Calculated mean nearest-neighbour distance, density and formation energy of crystals that contain bismuth

For 8 crystals that contain bismuth, the mean nearest-neighbour distance, density and formation energy listed here come from calculations with r2SCAN, carried out in VASP 6.6.1. The mean atomic mass listed in the table is not a result of the calculations. It follows directly from the chemical formula.

\begin{tabular}{lrrrrr}
\hline
crystal & structure & mean nearest-neighbour distance (Å) & density (g/cm³) & formation energy (eV/atom) & mean atomic mass (u) \\
\hline
YAl2BiO6 & P-3m1 & 1.944 & 6.06 & -2.851 & 45 \\
Al3InBi3As & Cm & 2.642 & 6.02 & -0.113 & 112 \\
SrPd2BiP & I4mm & 2.674 & 8.19 & -0.703 & 108 \\
Ga2InBi2As & Cm & 2.602 & 6.76 & -0.127 & 125 \\
Bi2Te3 & R-3m & 3.137 & 7.88 & 0.040 & 160 \\
SnBiSbSe4 & R3m & 2.835 & 6.64 & -0.107 & 109 \\
GaAu2BiO4 & P-3m1 & 2.090 & 10.37 & -0.887 & 92 \\
Ag3Bi & Pmm2 & 2.942 & 10.59 & 0.134 & 133 \\
\hline
\end{tabular}

The largest mean nearest-neighbour distance in the table belongs to Bi2Te3, at 3.137 Å, while YAl2BiO6 sits at the other end with 1.944 Å. There is a general trend linking the two properties. Crystals whose formation energy is higher mostly have a mean nearest-neighbour distance that is larger too. The trend does not always hold. Al3InBi3As has a higher formation energy than SrPd2BiP (-0.113 eV/atom against -0.703 eV/atom), yet its mean nearest-neighbour distance is smaller: 2.642 Å compared with 2.674 Å.